The following table gives the distance to the site's neighbours and change in volume per atom for 12 point defects in crystals that contain copper. The values are results of PET-OMat-S calculations run in UPET.

```
crystal,crystal structure,defect,mean distance to neighbours (Å),change in volume (%)
Al2CuRu,P4/mmm,"Cd-doped, cell of 32 atoms",2.685,1.682
Mg2CuAgSb2,R3m,"Cd-doped, cell of 24 atoms",2.931,3.841
Co2Cu,P2/m,8.33% Pd,2.562,1.016
Cu4SnN4,P-43m,6.25% C,2.044,0.162
Cu3Pd,Cu3Au type,16.7% Au,2.680,6.280
Al3Cu,P-3m1,"Ge-doped, cell of 36 atoms",2.802,0.502
Cu2ZnSnS4,I-4,"Al-doped, −1.6% biaxial strain in the (001) plane, cell of 32 atoms",2.291,0.318
ZnCuS2,P3m1,"12.5% P, +2% biaxial strain in the (0001) plane",2.333,-0.475
Cu2NF,P-4m2,25% C,1.893,-0.989
BaCu2As2,I4/mmm,"Ni-doped, cell of 25 atoms",2.379,-0.435
Cu,fcc,"Ni-doped, cell of 27 atoms",2.542,-0.398
Nb2AlCu,Pmmm,"12.5% Zn, +1% biaxial strain in the (001) plane",2.838,0.330
```

The data suggest that distance to the site's neighbours and change in volume per atom are linked, in the sense that a larger change in volume per atom is mostly found together with a larger distance to the site's neighbours. Against this tendency, Nb2AlCu with 12.5% Zn has a larger distance to the site's neighbours than Cu3Pd with 16.7% Au (2.838 Å and 2.680 Å) but a smaller change in volume per atom (0.330 % and 6.280 %).

The comparison between ZnCuS2 with 12.5% P and Cu4SnN4 with 6.25% C yields an additional exception, since ZnCuS2 with 12.5% P combines the larger distance to the site's neighbours (2.333 Å versus 2.044 Å) with a change in volume per atom that is smaller than that of Cu4SnN4 with 6.25% C (-0.475 % versus 0.162 %). A similar distance to the site's neighbours does not imply a similar change in volume per atom. For Cd-doped Al2CuRu and Cu3Pd with 16.7% Au, the distance to the site's neighbours is 2.685 Å and 2.680 Å, respectively, while the change in volume per atom is 1.682 % and 6.280 %. The crystals Cu3Pd with 16.7% Au and Cu2NF with 25% C mark the two ends of the range in change in volume per atom, with 6.280 % and -0.989 %, respectively.